Calculations with PBEsol in Quantum ESPRESSO give the band gap, longitudinal speed of sound, Young's modulus and Poisson's ratio listed below for 16 crystals of space group Pm-3m that contain bromine.

```
crystal   band gap (eV)  longitudinal speed of sound (km/s)  Young's modulus (GPa)  Poisson's ratio
KAg3Br4             0.6                               3.060                   29.6           0.3712
RbAg3Br4            0.7                               2.932                   27.8           0.3693
Rb3AgBr4            1.4                               2.658                   20.3           0.3133
K3AgBr4             1.3                               3.022                   24.0           0.3088
Cs4I3Br             4.0                               2.071                   12.1           0.3028
Cs4IBr3             4.1                               2.201                   13.6           0.3003
CsLi3Br4            3.0                               3.096                   23.0           0.2938
Rb3KBr4             4.2                               2.704                   18.6           0.2853
RbK3Br4             4.3                               2.943                   20.2           0.2824
RbNa3Br4            3.7                               3.109                   24.3           0.2781
Rb4BrF3             4.8                               3.127                   26.9           0.2758
Na4I3Br             3.7                               2.893                   24.4           0.2716
Na3LiBr4            4.2                               3.490                   33.1           0.2582
Sr3AsBr3            1.4                               3.825                   50.2           0.2430
Ca3AsBr3            1.5                               4.433                   60.5           0.2342
Li4IBr3             4.7                               3.615                   42.8           0.2328
```

The table shows a tendency for the longitudinal speed of sound to be lower in crystals whose Poisson's ratio is higher. An exception is found in KAg3Br4 and Cs4IBr3: although the Poisson's ratio of KAg3Br4 is higher (0.3712 against 0.3003), its longitudinal speed of sound is higher than that of Cs4IBr3 (3.060 km/s against 2.201 km/s).

The Poisson's ratio is highest for KAg3Br4, at 0.3712, and lowest for Li4IBr3, at 0.2328. Separating the 4 crystals that contain silver from the rest gives a mean Poisson's ratio of 0.3407 for the former and 0.2715 for the latter.